The shear modulus and transverse speed of sound of crystals that contain strontium

For 11 crystals that contain strontium, we calculated the shear modulus and transverse speed of sound with PET-OMAD-S+D3(BJ), using UPET. The results are collected in the table below.

| crystal | structure | shear modulus (GPa) | transverse speed of sound (km/s) |
|---|---|---|---|
| SrSnO3 | cubic perovskite | 95.91 | 3.9 |
| Sr4Se3S | Pm-3m | 30.12 | 2.6 |
| Sr2SeS | P4/mmm | 31.62 | 2.7 |
| SrCaAsBr | P4/mmm | 25.69 | 2.4 |
| SrS | rock salt | 34.55 | 3.0 |
| SrCl2 | fluorite | 16.23 | 2.2 |
| Sr2Ca2AsPBr2 | I4/mmm | 28.31 | 2.6 |
| SrSe | rock salt | 29.42 | 2.5 |
| SrCaPBr | P4/mmm | 29.88 | 2.8 |
| BaSrZnMoO6 | F-43m | 67.81 | 3.3 |
| NaSrIn3P4 | P-43m | 12.81 | 1.8 |

The transverse speed of sound and the shear modulus largely go together in this set: a higher transverse speed of sound usually comes with a higher shear modulus. Sr2Ca2AsPBr2 and SrSe run against this pattern. Sr2Ca2AsPBr2 has the higher transverse speed of sound (2.6 km/s vs. 2.5 km/s), and still its shear modulus, 28.31 GPa, is lower than the 29.42 GPa found for SrSe. At the top end of the shear modulus values sits SrSnO3 with 95.91 GPa. At the bottom end is NaSrIn3P4 with 12.81 GPa.